Calculated effective hole mass and band gap for crystals that contain tin

I calculated the effective hole mass and band gap for 18 crystals that contain tin with r2SCAN, using VASP, and put the results in the table below. The structures themselves come from an earlier relaxation with PBEsol, not with the method used here. The mean atomic mass column comes straight from the formula, not from the calculations.

```
crystal	structure	mean atomic mass (u)	hole mass (mₑ)	band gap (eV)
Si3GeSn2	Cm	65.7	0.12	0.4
Si4Ge5Sn	Cm	59.4	0.14	0.5
GeSnN2	Ima2	54.8	0.52	0.8
Cs2Sn2Br3Cl3	P4mm	84.9	0.15	0.9
PtSn3Se2S6	C2	75.1	0.98	1.1
ZrTiSn2O6	P4/mmm	47.3	0.37	1.4
GeSn3O8	P2/m	46.4	1.45	1.7
Cs2BaSnI6	P4/m	128.3	0.39	1.8
GeSnO4	P2_1/m	42.6	2.12	2.0
TiSiSn2O8	Cmm2	36.8	1.62	2.4
SnSiO4	I4_1/amd	35.1	2.51	3.1
SnSiO4	I4_1md	35.1	1.40	3.1
ZrSi2SnO8	Immm	32.8	1.56	3.2
SnSiO4	Pnc2	35.1	1.92	3.2
Si2GeSnO8	Cmm2	31.3	1.39	3.2
Sr3HfTiSnO9	Amm2	50.1	1.29	3.3
Sc2Sn2O7	Fd-3m	39.9	1.01	3.5
Si3SnO8	Immm	27.6	1.34	4.4
```

Broadly, the crystals with a larger effective hole mass are the ones with a lower mean atomic mass, though there are exceptions. GeSnO4 doesn't fit that tendency. Its effective hole mass is larger than that of Si3SnO8 (2.12 mₑ against 1.34 mₑ), yet its mean atomic mass is higher (42.6 u against 27.6 u). TiSiSn2O8 also goes against the trend when compared with Si2GeSnO8. Its effective hole mass is larger at 1.62 mₑ against 1.39 mₑ, while its mean atomic mass is higher at 36.8 u against 31.3 u.